**Change in volume per atom, substitution energy and distance to the site's neighbours of aluminium-doped crystals**

This entry gives change in volume per atom, substitution energy and distance to the site's neighbours for 15 aluminium-doped crystals. The values come from PET-OMat-S calculations in UPET 0.3.1.

| crystal | crystal structure | defect | change in volume (%) | substitution energy (eV) | mean distance to neighbours (Å) |
|---|---|---|---|---|---|
| MgZn2O3 | Cm | Al-doped, cell of 36 atoms | −0.1 | −2.6 | 1.8124 |
| Fe2CoPd | P4/mmm | Al-doped, cell of 32 atoms | 0.2 | −1.5 | 2.6807 |
| FeCoNi | Imm2 | Al-doped, cell of 27 atoms | 0.6 | −1.0 | 2.5387 |
| GaInSe3 | R32 | Al-doped, cell of 30 atoms | −0.5 | −0.9 | 2.6093 |
| Th8Cd3Cu | P422 | Al-doped, cell of 24 atoms | −0.7 | −0.6 | 2.7984 |
| GaAs | wurtzite | Al-doped, cell of 36 atoms | −0.1 | −0.3 | 2.4835 |
| CoNiSi4 | P4/mmm | Al-doped, −1% biaxial strain in the (001) plane, cell of 24 atoms | 0.7 | −0.2 | 2.3714 |
| Be2B | antifluorite | Al-doped, cell of 48 atoms | 1.9 | 0.0 | 2.0806 |
| InSb | wurtzite | Al-doped, cell of 36 atoms | −1.0 | 0.0 | 2.7355 |
| Si2GeSn | Pmm2 | Al-doped, cell of 24 atoms | 0.7 | 0.3 | 2.6301 |
| Zn6TeS5 | P3m1 | Al-doped, cell of 36 atoms | 0.7 | 0.4 | 2.3150 |
| ZnSe | P6_3mc | Al-doped, cell of 36 atoms | 0.6 | 0.4 | 2.4493 |
| Si | I-43m | Al-doped, cell of 46 atoms | 0.7 | 0.7 | 2.4553 |
| ZnSiN2 | Pna2_1 | Al-doped, cell of 32 atoms | 1.1 | 0.9 | 1.8692 |
| Co2B | I4/mcm | Al-doped, cell of 24 atoms | 4.9 | 1.6 | 2.2738 |

Substitution energy and change in volume per atom tend to rise together. Where the substitution energy is higher, the change in volume per atom is mostly larger. Compare Al-doped InSb with Al-doped FeCoNi. Al-doped InSb has the higher substitution energy (0.0 eV against −1.0 eV), but its change in volume per atom is smaller (−1.0 % against 0.6 %). Al-doped Si and Al-doped Be2B do not follow the trend either. The substitution energy of Al-doped Si (0.7 eV) is higher than that of Al-doped Be2B (0.0 eV), but the change in volume per atom of Al-doped Si (0.7 %) is smaller than the change in volume per atom of Al-doped Be2B (1.9 %). The substitution energy of Al-doped Co2B is 1.6 eV, the highest here. The substitution energy of Al-doped MgZn2O3 is −2.6 eV, the lowest here. The energies listed assume neutral defects and the pure elements as the source and sink of atoms.